## Volume per atom and density for a set of crystals of space group P-6m2 that contain silicon

Here are the volume per atom and density I calculated for 12 crystals of space group P-6m2 that contain silicon, using MACE-MPA-0 as implemented in MACE.

| crystal | volume per atom (Å³) | density (g/cm³) |
|---|---|---|
| Ni4SiGe | 11.432 | 8.122 |
| Cu3Si | 12.254 | 7.410 |
| ZrFe6SiGe5 | 13.579 | 7.691 |
| Pd2Ru2SiGe | 13.923 | 10.251 |
| Ru7Si4 | 14.088 | 8.785 |
| YAlCo3Si | 14.137 | 6.279 |
| Pt4SiGe | 15.295 | 15.942 |
| Mg2Cu4SiSn | 15.519 | 6.013 |
| Ce2NiSi3 | 19.411 | 6.034 |
| Si5Ge | 20.983 | 2.810 |
| CaAlSi | 22.362 | 2.355 |
| SrAlSi | 24.566 | 3.215 |

The volume per atom tends to move opposite to the density, in the sense that crystals whose density is higher mostly have a smaller volume per atom. An example that does not follow the pattern is Pt4SiGe, whose density of 15.942 g/cm³ exceeds the 7.410 g/cm³ of Cu3Si, while the volume per atom of Pt4SiGe (15.295 Å³) is larger than that of Cu3Si (12.254 Å³). Density is the mean atomic mass divided by the volume per atom, so the larger volume per atom of Pt4SiGe is outweighed by its heavier atoms, 146.84 u on average against 54.68 u for Cu3Si. That is why Pt4SiGe ends up the denser of the two. Averaged over the 3 crystals that contain aluminium, the density is 3.950 g/cm³, compared with 8.118 g/cm³ for the rest. No crystal in the table has a density above that of Pt4SiGe, which is 15.942 g/cm³, or below that of CaAlSi, which is 2.355 g/cm³.